Listed below are the effective electron mass, minimum direct gap and electron affinity of 11 single layers. None of the values is taken from experiment: each was calculated with PBEsol, with GPAW used for the runs. All structures used here had been relaxed beforehand, with PBE.

| crystal | electron mass (mₑ) | minimum direct gap (eV) | electron affinity (eV) |
|---|---|---|---|
| Hf2SnSeS5 | 0.5 | 1.2 | 5.6 |
| MoSe2 | 0.5 | 1.4 | 4.0 |
| HfSe2 | 0.3 | 1.3 | 5.1 |
| CuAuO4F2 | 3.6 | 1.1 | 5.5 |
| CuAuBr2O4 | 1.5 | 0.8 | 5.5 |
| BiSbTe3 | 0.1 | 1.0 | 4.6 |
| CuAuCl2O4 | 1.6 | 0.9 | 5.6 |
| ZrTiPtS6 | 1.4 | 1.2 | 5.3 |
| BiSbSe3 | 0.1 | 0.8 | 5.2 |
| HfO2 | 1.5 | 4.9 | 3.4 |
| WSe2 | 0.4 | 1.6 | 3.5 |

For the 3 crystals that contain hafnium, the minimum direct gap averages 2.5 eV. The remaining crystals average 1.1 eV. If the crystals are compared pairwise, the one with the larger minimum direct gap mostly has the smaller electron affinity. Exceptions do occur. For Hf2SnSeS5, a minimum direct gap of 1.2 eV is found together with an electron affinity of 5.6 eV, and for BiSbSe3, a minimum direct gap of 0.8 eV together with an electron affinity of 5.2 eV. Thus Hf2SnSeS5 has the larger minimum direct gap, but its electron affinity is larger.